# Crystals that contain sulfur: calculated formation energy and density of states near the Fermi level

Calculated values of the formation energy and density of states near the Fermi level are presented for 18 crystals that contain sulfur. The calculations were carried out with GPAW at the PBE+D3(BJ) level. The mean atomic mass listed in the table is obtained from the composition alone and not from the calculations.

```
crystal     structure  formation energy (eV/atom)  mean atomic mass (u)  DOS within 0.2 eV of the Fermi level (states/eV per atom)
Nb2PdS6          C2/m                      -0.949                    54                                                      0.159
NbInS4          P-6m2                      -0.611                    56                                                      0.973
Ga2SeS2         P-3m1                      -0.443                    57                                                      0.426
NbSnS4          P-6m2                      -0.690                    57                                                      0.551
TiMoTeS3         P3m1                      -0.937                    61                                                      0.626
TiMo2Se3S3       P3m1                      -0.937                    64                                                      0.163
TaMoS4          P-6m2                      -1.086                    68                                                      0.390
NbSeS            P3m1                      -1.015                    68                                                      0.564
VTeS            P-3m1                      -0.634                    70                                                      0.561
MoSnSe2S2          Cm                      -0.379                    73                                                      0.361
MoSnSe2S2        P3m1                      -0.408                    73                                                      0.243
TiPtSe2S2       P-3m1                      -0.787                    78                                                      0.232
TaS2         P6_3/mmc                      -1.191                    82                                                      0.746
Ta2PdSe2S4         Cm                      -0.861                    84                                                      0.151
NbTeS          P6_3mc                      -0.800                    84                                                      1.097
Re2SeS3            Cm                      -0.423                    91                                                      0.277
ReWSe2S2         P3m1                      -0.502                    99                                                      0.492
HfPtTe2S2          Pm                      -0.752                   115                                                      0.174
```

The mean atomic mass and the formation energy do not appear to be related in any systematic way here. The formation energy is highest for MoSnSe2S2 (Cm), at -0.379 eV/atom, and lowest for TaS2, at -1.191 eV/atom. Among the 3 crystals that contain tantalum, the mean formation energy is -1.046 eV/atom. The remaining crystals have a mean of -0.684 eV/atom.